Using VASP at the r2SCAN level, I obtained the distance to the site's neighbours and substitution energy for 13 point defects in crystals that contain oxygen, as tabulated below.

```
crystal    crystal structure                      defect  mean distance to neighbours (Å)  substitution energy (eV)
ThSiO4              I4_1/amd  La-doped, cell of 48 atoms                           2.4805                      3.95
NaIO4                 I4_1/a  Li-doped, cell of 24 atoms                           2.5410                      0.30
ZrHfGe2O8                I-4  Al-doped, cell of 24 atoms                           1.7947                     −1.34
KNb4O5F               P4/mmm   N-doped, cell of 33 atoms                           2.0474                      2.48
RuO2                P4_2/mnm  Br-doped, cell of 24 atoms                           2.2982                      4.01
SrTiO3      cubic perovskite  Pd-doped, cell of 40 atoms                           1.9775                      9.15
WMoO6                   P4cc   P-doped, cell of 32 atoms                           2.3110                      5.76
ReO3               ReO3 type   N-doped, cell of 32 atoms                           1.8382                      2.87
CdO                rock salt  Li-doped, cell of 32 atoms                           2.3426                      0.14
Ba2TiSnO6              Fm-3m  Bi-doped, cell of 40 atoms                           2.1788                      3.22
SrSiO3                   P-1   H-doped, cell of 30 atoms                           1.5046                      7.32
MgO2                    Pa-3  Br-doped, cell of 48 atoms                           2.2003                      3.90
KBe2BO3F2                R32  Ra-doped, cell of 36 atoms                           2.7849                      1.18
```

Within this table, the substitution energy and the distance to the site's neighbours appear to be unrelated. Of all entries, Pd-doped SrTiO3 has the highest substitution energy (9.15 eV) and Al-doped ZrHfGe2O8 the lowest (−1.34 eV). All defects are neutral, and their energies refer to atoms exchanged with the pure elements.